**Films with (10-10) faces, work function and density of states near the Fermi level**

The table lists work function and density of states near the Fermi level for 10 films with (10-10) faces, all computed with PBEsol in CP2K 2026.2. The structures were relaxed with PBE beforehand.

```
crystal         crystal structure    film  work function (eV)  DOS within 0.2 eV of the Fermi level (states/eV per atom)
TiPdGe(10-10)               P-62m   3.8 Å                4.44                                                       1.28
Nb2C(10-10)             CdI2 type   5.4 Å                3.37                                                       1.01
RuRe(10-10)                 P-3m1   9.5 Å                4.91                                                       0.88
AgPt(10-10)                  R-3m   5.7 Å                5.07                                                       0.70
Ta2C(10-10)             CdI2 type  13.5 Å                3.71                                                       0.65
ZnPtSn2(10-10)              P-3m1   3.8 Å                4.33                                                       0.62
Ti3CN2(10-10)               P-3m1   5.2 Å                3.88                                                       0.50
NbN(10-10)              NiAs type   7.7 Å                3.72                                                       0.47
Al3Ni2(10-10)               P-3m1  10.5 Å                4.53                                                       0.42
LiAg(10-10)                  R-3m   4.2 Å                3.73                                                       0.40
```

At 5.07 eV, the work function of AgPt(10-10) is the largest here. The work function of Nb2C(10-10), 3.37 eV, is the smallest. There is no clear relation between the density of states near the Fermi level and the work function in this table. The 3 crystals that contain carbon have a mean work function of 3.65 eV, the others 4.39 eV.